Listed here are 12 crystals of three elements together with their density and band gap. The calculations used SCAN as implemented in VASP 6.6.1.

\begin{tabular}{lrr}
\hline
crystal & density (g/cm³) & band gap (eV) \\
\hline
Sc3InO6 (Pc) & 5.0 & 4.386 \\
KNa3Te2 (P-4m2) & 2.9 & 2.535 \\
Zr5C2N3 (R-3m) & 7.0 & 0.000 \\
Cd4TeS3 (P-43m) & 5.1 & 1.045 \\
CaTiO3 (P4mm) & 3.9 & 2.526 \\
NiPtRu2 (P3m1) & 14.4 & 0.000 \\
GeSn2C (P3m1) & 6.1 & 0.000 \\
GeSn4C3 (Amm2) & 6.3 & 0.000 \\
YScN2 (R-3m) & 5.2 & 0.397 \\
Sn4PbSe5 (I4/mmm) & 6.5 & 0.000 \\
LaTeCl (P4/nmm) & 5.8 & 0.987 \\
GaBP2 (P-4m2) & 3.8 & 0.653 \\
\hline
\end{tabular}

Crystals with a larger band gap mostly have a lower density. Sc3InO6 and GaBP2 go against this: Sc3InO6 has the larger band gap of the two (4.386 eV against 0.653 eV), yet its density is higher, 5.0 g/cm³ against 3.8 g/cm³. For the 3 entries that contain carbon, the mean band gap comes to 0.000 eV, while the rest come to 1.392 eV.